This table holds calculated maximum atomic spin moment, change in volume per atom and maximum gap near the Fermi level for 8 point defects in crystals that contain lead. The method was r2SCAN, and the program was the unnamed code.

```
crystal     crystal structure                      defect  max. spin moment of an atom (μB)  change in volume (%)  max. gap near the Fermi level (eV)
ZrTi2Pb3O9               Cmm2  Sb-doped, cell of 30 atoms                             0.110                 2.955                                 1.8
ZrTiPb2O6                P4mm  Al-doped, cell of 30 atoms                             0.271                −0.061                                 2.9
Ti3Pb2O8                 C2/m  Sb-doped, cell of 26 atoms                             0.317                 0.914                                 1.9
Ca3PbF8                P4/mmm  Au-doped, cell of 48 atoms                             0.632                −1.393                                 3.9
CuPb2TeO6                I4/m   N-doped, cell of 50 atoms                             0.692                 1.278                                 0.8
PbS                 rock salt  Ni-doped, cell of 32 atoms                             1.395                −0.586                                 0.4
PbSe                rock salt  Cr-doped, cell of 54 atoms                             3.830                −1.334                                 0.4
PbTe                rock salt  Mn-doped, cell of 32 atoms                             4.671                −1.732                                 1.0
```

The maximum atomic spin moment is largest for Mn-doped PbTe and smallest for Sb-doped ZrTi2Pb3O9. Maximum atomic spin moment and change in volume per atom tend to move in opposite directions in this table. The tendency fails for N-doped CuPb2TeO6 and Al-doped ZrTiPb2O6: maximum atomic spin moment 0.692 μB against 0.271 μB, change in volume per atom 1.278 % against −0.061 %. The crystal with the larger maximum atomic spin moment, N-doped CuPb2TeO6, has the larger change in volume per atom. For the 4 crystals that contain oxygen, the maximum atomic spin moment averages 0.347 μB. The remaining crystals average 2.632 μB.